### Crystals that contain platinum: formation energy, mean nearest-neighbour distance and density

Using VASP with HSE06, we computed the formation energy, mean nearest-neighbour distance and density of 14 crystals that contain platinum. The results are listed in the table. The column with the mean atomic mass was added from the formulas and was not an output of the calculations.

\begin{tabular}{lrrrr}
\hline
crystal & mean atomic mass (u) & formation energy (eV/atom) & mean nearest-neighbour distance (Å) & density (g/cm³) \\
\hline
PtW3 (Pm-3n) & 186.65 & 0.067 & 2.57 & 19.925 \\
Ni3PtSi8 (Pm-3m) & 49.65 & -0.367 & 2.36 & 6.009 \\
CoPtSi (half-Heusler) & 94.03 & -0.453 & 2.36 & 11.616 \\
Pt2SeS (P4\_2) & 125.30 & -0.514 & 2.37 & 11.334 \\
Nb3Pt (Pm-3n) & 118.45 & -0.514 & 2.65 & 11.550 \\
Pt4Se3S (P-1) & 131.16 & -0.523 & 2.37 & 11.497 \\
Pt8SeS7 (P1) & 116.50 & -0.570 & 2.32 & 11.162 \\
Hf3Pt (Pm-3n) & 182.64 & -0.579 & 2.76 & 15.711 \\
PdPtSi (half-Heusler) & 109.86 & -0.818 & 2.46 & 11.968 \\
PtIrSi (half-Heusler) & 138.46 & -0.836 & 2.43 & 15.523 \\
TiPt (CsCl type) & 121.47 & -0.862 & 2.73 & 12.822 \\
PtRhSi (half-Heusler) & 108.69 & -0.998 & 2.42 & 12.339 \\
Al2PtIr (Heusler) & 110.32 & -1.041 & 2.62 & 13.174 \\
AlPt (CsCl type) & 111.03 & -1.103 & 2.65 & 12.809 \\
\hline
\end{tabular}

Hf3Pt had the largest mean nearest-neighbour distance of all the crystals, 2.76 Å, whereas the mean nearest-neighbour distance of Pt8SeS7 was the smallest, 2.32 Å. I found that a larger mean nearest-neighbour distance usually went together with a higher density. The trend was broken by Nb3Pt and PtIrSi: although the mean nearest-neighbour distance of Nb3Pt (2.65 Å) was larger than that of PtIrSi (2.43 Å), its density (11.550 g/cm³) was lower than that of PtIrSi (15.523 g/cm³).